Crystals of four elements and their band gaps

I calculated the band gaps of 15 crystals of four elements with LDA, running Quantum ESPRESSO, and set out the values in the table below. The geometries come from an earlier relaxation with r2SCAN. I have included the mean atomic mass for reference. It is taken from the formula, not computed.

```
crystal     structure  mean atomic mass (u)  band gap (eV)
LiSiBO4           I-4                    16          6.527
Al3GaB2N6        P3m1                    21          3.759
Li4SiGeS6          P1                    27          2.521
Na4Mg2SeS3         P1                    32          2.362
NaLiTa2O6        Cmmm                    49          2.293
LiPbBO4           I-4                    41          1.388
CaTiPb2O6        P4mm                    60          0.526
Zn2HgSe2S        Imm2                    87          0.173
TiTaSi2Ge2         C2                    72          0.000
ZnGa2GeO6      P4/mmm                    37          0.000
TaNbCN           R-3m                    75          0.000
HfCoNiSi2        Cccm                    70          0.000
Hf2TiCN2       I4/mmm                    74          0.000
In5SbAs2P2        R3m                    91          0.000
Na4MnSN2       P4/mmm                    26          0.000
```

If I take only the 3 crystals that contain boron, the mean band gap comes to 3.891 eV. The remaining crystals give a mean of 0.656 eV. I find that band gap and mean atomic mass tend to move in opposite directions: where the band gap is larger, the mean atomic mass is usually lower. A counterexample: NaLiTa2O6 (band gap 2.293 eV, mean atomic mass 49 u) and Na4MnSN2 (band gap 0.000 eV, mean atomic mass 26 u). The band gap of NaLiTa2O6 is larger, yet its mean atomic mass is higher.